## Values of minimum direct gap and ionisation energy for a set of films that contain magnesium

This table lists the minimum direct gap and ionisation energy of 10 films that contain magnesium. All values were calculated with r2SCAN in VASP.

| crystal | crystal structure | film | minimum direct gap (eV) | ionisation energy (eV) |
|---|---|---|---|---|
| NaMgF3(001) | Pnma | 10.7 Å | 6.87 | 8.419 |
| MgGeO3(001) | Pnma | 5.0 Å | 2.98 | 6.453 |
| MgZnO2(11-20) | P3m1 | 9.8 Å | 2.59 | 5.878 |
| MgZnTe2(11-20) | R3m | 6.6 Å | 2.46 | 5.705 |
| Mg2Zn2CdTe5(010) | Imm2 | 8.9 Å | 2.39 | 5.706 |
| MgZn4O5(110) | I4/mmm | 4.3 Å | 2.22 | 5.094 |
| Sr2MgWO6(100) | I4/m | 8.2 Å | 2.13 | 5.534 |
| SrMgSe2(110) | P4/mmm | 5.9 Å | 2.02 | 4.935 |
| Mg2SeS(100) | Pmmn | 5.6 Å | 1.00 | 4.835 |
| KMgBi(100) | P4/nmm | 12.2 Å | 0.81 | 3.660 |

A rough rule holds in this set. A higher ionisation energy tends to come with a larger minimum direct gap. Treat it as a tendency only. Here is a case that breaks the rule. Mg2Zn2CdTe5(010) has an ionisation energy of 5.706 eV, MgZnTe2(11-20) one of 5.705 eV. So the ionisation energy is higher for Mg2Zn2CdTe5(010). Its minimum direct gap is 2.39 eV, though, and that is smaller than 2.46 eV for MgZnTe2(11-20). In this set, NaMgF3(001) has the highest ionisation energy: 8.419 eV. KMgBi(100) lies at the other end, with 3.660 eV.